### Crystals that contain germanium compared by Young's modulus, Poisson's ratio, transverse speed of sound and volume per atom

This table holds Young's modulus, Poisson's ratio, transverse speed of sound and volume per atom for 18 crystals that contain germanium. The values come from PET-OMAD-S calculations in UPET 0.3.1.

\begin{tabular}{lrrrr}
\hline
crystal & Young's modulus (GPa) & Poisson's ratio & transverse speed of sound (km/s) & volume per atom (Å³) \\
\hline
GeSn2Te2Se2 (C2/m) & 43.68 & 0.34 & 1.6 & 27.395 \\
ScNbSiGeTe8 (Cm) & 46.78 & 0.25 & 1.7 & 27.241 \\
ZrPd12Si3Ge2 (P-6) & 87.10 & 0.41 & 1.7 & 14.536 \\
Ge4TeSe3 (R3m) & 57.98 & 0.24 & 2.0 & 23.506 \\
PdPt3Ge4 (Pm) & 141.39 & 0.35 & 2.0 & 16.069 \\
GeSnSeS (R3m) & 65.26 & 0.26 & 2.2 & 22.787 \\
Ta2SiGe (Pmmm) & 162.74 & 0.34 & 2.3 & 15.948 \\
Cu3AgGe2S6 (P1) & 66.38 & 0.36 & 2.3 & 18.784 \\
Si2Ge3Pb (Cm) & 76.48 & 0.29 & 2.3 & 24.245 \\
BaMgAgGe2 (I-4m2) & 88.39 & 0.23 & 2.4 & 22.894 \\
GeSn2C (Pmn2\_1) & 101.07 & 0.29 & 2.5 & 21.249 \\
VWGe2 (Pmm2) & 192.73 & 0.32 & 2.6 & 14.808 \\
AlRu4Ge3 (Im-3m) & 241.64 & 0.31 & 3.0 & 13.287 \\
SiGeO4 (I-4) & 60.93 & 0.11 & 3.0 & 15.468 \\
Mg6SiGeSn (Imm2) & 77.86 & 0.23 & 3.3 & 22.619 \\
SiGe (P3m1) & 113.97 & 0.25 & 3.4 & 21.274 \\
Zr2SiGeO8 (I-4) & 243.48 & 0.32 & 4.0 & 10.088 \\
Si4GeC3 (P-43m) & 257.77 & 0.23 & 5.4 & 12.647 \\
\hline
\end{tabular}

The volume per atom tends to be smaller where the Young's modulus is higher. BaMgAgGe2 runs against this: its Young's modulus is higher than that of SiGeO4 (88.39 GPa against 60.93 GPa), but its volume per atom is larger (22.894 Å³ against 15.468 Å³). PdPt3Ge4 and ZrPd12Si3Ge2 also deviate. The Young's modulus of PdPt3Ge4 is higher (141.39 GPa against 87.10 GPa), but its volume per atom, 16.069 Å³, is larger than the 14.536 Å³ of ZrPd12Si3Ge2. The volume per atom ranges from 10.088 Å³ for Zr2SiGeO8 to 27.395 Å³ for GeSn2Te2Se2.